**Summary of density, Poisson's ratio, elastic constant C13 and bulk modulus for crystals of three elements**

For 13 crystals of three elements, the density, Poisson's ratio, elastic constant C13 and bulk modulus were calculated with WC in SIESTA. The results are given in the following table.

```
crystal   structure  density (g/cm³)  Poisson's ratio  C13 (GPa)  bulk modulus (GPa)
In2HgTe4      I-42m            6.485           0.2968      25.46                32.8
CaMg2Bi2      P-3m1            5.621           0.2383      21.81                38.6
CaLiSb       P4/nmm            3.808           0.2041      25.40                39.0
KYS2           R-3m            3.170           0.2330      24.97                46.8
Pb3Te2S       P-3m1            8.080           0.2623      39.61                50.5
LiYS2          R-3m            3.357           0.2296      25.44                53.0
In2AsP         P3m1            5.136           0.2996      34.35                61.6
GaCuSe2       I-42d            5.458           0.3308      55.47                66.1
BaAu2O2    I4_1/amd           10.031           0.3903      71.48                75.4
Mg3SeO2       P-3m1            3.906           0.2981      65.91               106.8
GaInN2        P-4m2            6.482           0.3090     124.07               149.2
MgZrN2         R-3m            5.195           0.2077      67.40               183.3
NbWSi         P-62m           11.014           0.2860     175.99               243.6
```

In general, crystals with a higher bulk modulus also have a higher elastic constant C13, although the relation is not strict. The tendency is not followed by KYS2 and In2HgTe4. Here KYS2 has the higher bulk modulus, 46.8 GPa compared with 32.8 GPa, while its elastic constant C13 of 24.97 GPa is lower than the value of 25.46 GPa for In2HgTe4. At 243.6 GPa, the bulk modulus of NbWSi is the highest in this set. That of In2HgTe4, at 32.8 GPa, is the lowest.